For 10 crystals that contain magnesium, the density and mean nearest-neighbour distance were computed with SevenNet-0 using SevenNet 0.13.0, and the results are given in the table. As a quantity determined by the formula, the mean atomic mass is not among the calculated results.

| crystal | structure | density (g/cm³) | mean atomic mass (u) | mean nearest-neighbour distance (Å) |
|---|---|---|---|---|
| Mg2GeSnN4 | Pc | 4.652 | 37.0 | 1.962 |
| MgZnO2 | P-6m2 | 4.368 | 30.4 | 2.032 |
| Mg2Ge2N3Cl3 | R3 | 3.669 | 34.2 | 2.112 |
| Mg3NiO4 | Pm-3m | 4.245 | 24.5 | 2.123 |
| MgCd3O4 | P3m1 | 5.582 | 53.2 | 2.136 |
| MgGeP2 | P-4m2 | 2.928 | 39.7 | 2.415 |
| Mg3Zn2CdS6 | Pm | 3.113 | 42.4 | 2.416 |
| MgCd2Cu3P4 | P-42m | 5.034 | 56.4 | 2.446 |
| Mg2ZnCdS4 | R-3m | 4.030 | 44.3 | 2.616 |
| MgSnAs2 | I-42d | 4.240 | 73.2 | 2.647 |

In most cases, a crystal with a larger mean nearest-neighbour distance than another also has the higher mean atomic mass of the two. The tendency does not hold for Mg3NiO4 and Mg2GeSnN4: Mg3NiO4 has the larger mean nearest-neighbour distance of the two, 2.123 Å against 1.962 Å, but its mean atomic mass, 24.5 u, is lower than that of Mg2GeSnN4, 37.0 u. At 2.647 Å, MgSnAs2 has the largest mean nearest-neighbour distance in the table, and Mg2GeSnN4, at 1.962 Å, has the smallest. Such calculations leave open whether all the crystals listed can be made, and some exist only as theoretical structures.